Listed below are 11 crystals that contain tellurium, each with its minimum direct gap and volume per atom as calculated with PBE+D3(BJ) in VASP.

\begin{tabular}{lrr}
\hline
crystal & minimum direct gap (eV) & volume per atom (Å³) \\
\hline
ScBi2SbTe4Se2 (Pm) & 0.75 & 30.232 \\
W2TeS3 (Pmn2\_1) & 1.16 & 19.174 \\
Cs2Zn3TeN2 (P6/mmm) & 0.53 & 29.658 \\
Sc2Te2Se (R3m) & 1.03 & 26.931 \\
BeTe (zinc blende) & 3.59 & 21.788 \\
MoTeS (P6\_3mc) & 1.30 & 20.266 \\
Ga2TeSe (P-6m2) & 0.16 & 27.235 \\
CdPTe3 (C2/m) & 0.54 & 29.933 \\
AlGa4In3Te8 (P3m1) & 0.39 & 31.821 \\
PbBi4Te7 (P-3m1) & 0.34 & 33.672 \\
WMoTe4 (C2/m) & 0.91 & 24.201 \\
\hline
\end{tabular}

A larger minimum direct gap is, for the most part, accompanied by a smaller volume per atom. An exception appears with ScBi2SbTe4Se2 and Ga2TeSe. Although ScBi2SbTe4Se2 has the larger minimum direct gap (0.75 eV against 0.16 eV), its volume per atom of 30.232 Å³ is larger than the 27.235 Å³ of Ga2TeSe.

In the comparison of BeTe with W2TeS3, the tendency is also broken. Here BeTe shows the larger minimum direct gap, 3.59 eV as opposed to 1.16 eV, but a volume per atom of 21.788 Å³ that is larger than the 19.174 Å³ of W2TeS3. The minimum direct gap ranges from 0.16 eV for Ga2TeSe to 3.59 eV for BeTe.